This table contains calculated mean nearest-neighbour distance and surface energy for 16 films with (110) faces. Method: SevenNet-0. Code: SevenNet.

```
crystal	crystal structure	film	mean nearest-neighbour distance (Å)	surface energy (J/m²)
TiCrN2(110)	P4/mmm	4.2 Å	1.898	1.026
Ta2O5(110)	Cmmm	11.1 Å	1.918	0.579
ReWB(110)	Fmmm	4.0 Å	2.139	2.616
LaSO(110)	Cmce	10.9 Å	2.228	0.719
BeFeCoSi(110)	F-43m	5.6 Å	2.286	2.080
AgGaS2(110)	I-42d	6.0 Å	2.310	0.354
TiSnS4(110)	Imma	7.6 Å	2.411	0.260
Al4Co3Ru(110)	P4/mmm	4.1 Å	2.416	2.241
AlGaCoRu(110)	P4mm	8.4 Å	2.468	1.923
FeNi(110)	P4/mmm	5.2 Å	2.505	2.123
Ir(110)	fcc	5.5 Å	2.532	2.846
W(110)	bcc	20.1 Å	2.709	3.338
Sb4Te3Se3(110)	C2/m	14.0 Å	2.769	0.101
SrS(110)	rock salt	4.2 Å	2.805	0.658
YHg(110)	CsCl type	13.0 Å	3.193	0.615
In(110)	bcc	21.5 Å	3.259	0.224
```

The mean nearest-neighbour distance is largest for In(110) and smallest for TiCrN2(110), at 3.259 Å and 1.898 Å respectively. The data show no systematic dependence of mean nearest-neighbour distance on surface energy.